Crystals that contain gallium, volume per atom, density and band gap from calculation

The volume per atom, density and band gap of 13 crystals that contain gallium were calculated with r2SCAN in VASP 6.6.1 and are tabulated below. The mean atomic mass is not a calculated result but follows from the chemical formula.

| crystal | structure | volume per atom (Å³) | density (g/cm³) | mean atomic mass (u) | band gap (eV) |
|---|---|---|---|---|---|
| GaIn5Sb6 | P3m1 | 34.22 | 5.558 | 115 | 0.000 |
| Al2Ga3In5Sb10 | Pm | 32.06 | 5.321 | 103 | 0.254 |
| Ga2In2Sb3As | R3m | 30.34 | 5.536 | 101 | 0.000 |
| TiGa6W | C2/m | 15.07 | 8.951 | 81 | 0.000 |
| Al3GaSb4 | Amm2 | 29.40 | 4.502 | 80 | 0.813 |
| SrLaGa8 | C2/m | 20.65 | 6.306 | 78 | 0.000 |
| AlGaNi2Cu2Ru2 | P4mm | 12.21 | 9.237 | 68 | 0.000 |
| TiVGa5 | Pmc2_1 | 15.73 | 6.748 | 64 | 0.000 |
| LiGa2Ag | Heusler | 16.10 | 6.557 | 64 | 0.000 |
| AlGaIn3P5 | R3m | 23.51 | 4.210 | 60 | 1.202 |
| Ga4AsP3 | Pm | 20.82 | 4.453 | 56 | 1.485 |
| TaGaO4 | P2/c | 10.66 | 8.166 | 52 | 4.032 |
| ScGaN2 | P4/mmm | 10.59 | 5.591 | 36 | 0.000 |

The largest volume per atom, 34.22 Å³, belongs to GaIn5Sb6, the smallest, 10.59 Å³, to ScGaN2. In most cases the mean atomic mass is higher where the volume per atom is larger.

The tendency does not hold for AlGaIn3P5 and TiGa6W: the volume per atom of AlGaIn3P5 is larger (23.51 Å³ against 15.07 Å³), while its mean atomic mass is lower (60 u against 81 u). The comparison of Ga4AsP3 with AlGaNi2Cu2Ru2 also runs counter to the tendency. The volume per atom of Ga4AsP3 is larger (20.82 Å³ against 12.21 Å³), while its mean atomic mass (56 u) is lower than that of AlGaNi2Cu2Ru2 (68 u). Averaged over the 4 crystals that contain antimony, the volume per atom is 31.50 Å³, compared with 16.15 Å³ for the rest.